# Results for crystals of space group Cmcm: minimum optical phonon frequency and maximum zone-centre phonon frequency without LO shift

For 9 crystals of space group Cmcm, the minimum optical phonon frequency and maximum zone-centre phonon frequency without LO shift were calculated with MACE-MPA-0 using MACE 0.3.16. The results are tabulated below. The mean atomic mass in the table was not a calculated result but followed from the formula.

| crystal | min. optical phonon at Γ (cm⁻¹) | mean atomic mass (u) | max. phonon at Γ, no LO shift (cm⁻¹) |
|---|---|---|---|
| Pt3SiGe | 34.61 | 137.19 | 287.13 |
| Au2GeP2 | -62.06 | 105.70 | 492.75 |
| InCd2O | 10.56 | 88.91 | 296.03 |
| CsAgO | 25.82 | 85.59 | 488.67 |
| CaPdS2O | -80.25 | 45.32 | 498.62 |
| AlNi | 65.06 | 42.84 | 384.69 |
| CaFeSO | -101.66 | 36.00 | 580.04 |
| Cr4O5 | -45.94 | 32.00 | 518.15 |
| CaSO4 | 67.38 | 22.69 | 1073.79 |

The maximum zone-centre phonon frequency without LO shift mostly fell as the mean atomic mass rose across the table. Au2GeP2 and AlNi went against this tendency. Au2GeP2 had the higher mean atomic mass (105.70 u against 42.84 u), yet its maximum zone-centre phonon frequency without LO shift (492.75 cm⁻¹) was higher than that of AlNi (384.69 cm⁻¹). The maximum zone-centre phonon frequency without LO shift was highest for CaSO4, with 1073.79 cm⁻¹, and lowest for Pt3SiGe, with 287.13 cm⁻¹. The 3 crystals that contain calcium had a mean maximum zone-centre phonon frequency without LO shift of 717.48 cm⁻¹. The others had a mean of 411.24 cm⁻¹. The table gave phonon frequencies in which negative values represented imaginary modes. These modes indicated an unstable structure in the form considered.